## Crystals that contain antimony and their volume per atom and formation energy

Below are 16 crystals that contain antimony. We calculated their volume per atom and formation energy with LDA, using SIESTA. The mean atomic mass is not a calculated result. It follows from the formula.

```
crystal             mean atomic mass (u)  volume per atom (Å³)  formation energy (eV/atom)
WSb2 (Pnnm)                       142.45                  22.4                      0.4324
Sn2SbBr (P-6m2)                   109.77                  30.3                     -0.3785
Li2BiSbTe4 (Pmma)                 106.88                  28.1                     -0.4105
GaSb (Pa-3)                        95.74                  25.7                     -0.0423
Ga4InSb3As2 (R3m)                  90.88                  27.0                     -0.1359
In4SbAsP2 (Pmm2)                   89.74                  27.7                     -0.1479
AlInSbAs (P3m1)                    84.62                  28.2                     -0.2114
AlIn3SbAsP2 (Ima2)                 78.76                  26.5                     -0.2193
Ga2In2SbAsP2 (Pm)                  78.46                  24.9                     -0.2104
InB4Sb5 (Cm)                       76.69                  20.3                      0.4209
Ga6Sb2As3P (Cm)                    76.47                  20.2                     -0.0155
Al3Ga3Sb5N (Pmm2)                  76.08                  25.0                     -0.0249
AlBSb2 (P-3m1)                     70.33                  21.9                      0.3545
Ga2BSbAs2 (P3m1)                   70.31                  20.8                     -0.0631
AlSbP2 (R3m)                       52.67                  24.8                     -0.0120
V2SbAsO8 (P1)                      35.55                  11.2                     -2.1732
```

As a rule, a larger volume per atom comes with a higher mean atomic mass. There may be exceptions. Take AlInSbAs and WSb2. The volume per atom of AlInSbAs is larger (28.2 Å³ vs. 22.4 Å³), but its mean atomic mass is lower (84.62 u vs. 142.45 u). This goes against the trend. Of all crystals in the table, Sn2SbBr has the largest volume per atom (30.3 Å³). V2SbAsO8 has the smallest volume per atom (11.2 Å³).

Volumes from LDA are usually a little too small. So the densities are a little too high.